Calculated mean nearest-neighbour distance, formation energy and density of crystals that contain bismuth

This table gives 9 crystals that contain bismuth and their mean nearest-neighbour distance, formation energy and density. All values come from PBE calculations run in VASP.

| crystal | mean nearest-neighbour distance (Å) | formation energy (eV/atom) | density (g/cm³) |
|---|---|---|---|
| Sr2NbBiSe6 (P4/mmm) | 2.80 | -0.7983 | 5.18 |
| YBi2 (Cmce) | 3.16 | -0.5599 | 9.12 |
| K2Mg2BiSb (P4mm) | 3.20 | -0.5371 | 3.78 |
| VBiSe4 (Cm) | 2.55 | -0.3130 | 6.05 |
| BiSb3Te4Se2 (Pm) | 2.93 | -0.1875 | 6.14 |
| GeBi2Te2S2 (R-3m) | 2.91 | -0.0053 | 6.95 |
| GaIn2Bi3 (P3m1) | 2.88 | 0.0222 | 6.74 |
| MnCoBi2Sb2 (Pm) | 2.60 | 0.0502 | 9.29 |
| InBi2N3 (P-3m1) | 2.49 | 0.6518 | 10.09 |

The table shows a tendency. The higher the formation energy, the higher the density, in most cases. Compare BiSb3Te4Se2 and YBi2. The formation energy is -0.1875 eV/atom for BiSb3Te4Se2 and -0.5599 eV/atom for YBi2. The density is 6.14 g/cm³ for BiSb3Te4Se2 and 9.12 g/cm³ for YBi2. So BiSb3Te4Se2 has the higher formation energy but the lower density. Among these crystals, the formation energy is highest for InBi2N3 and lowest for Sr2NbBiSe6. The values are 0.6518 eV/atom and -0.7983 eV/atom.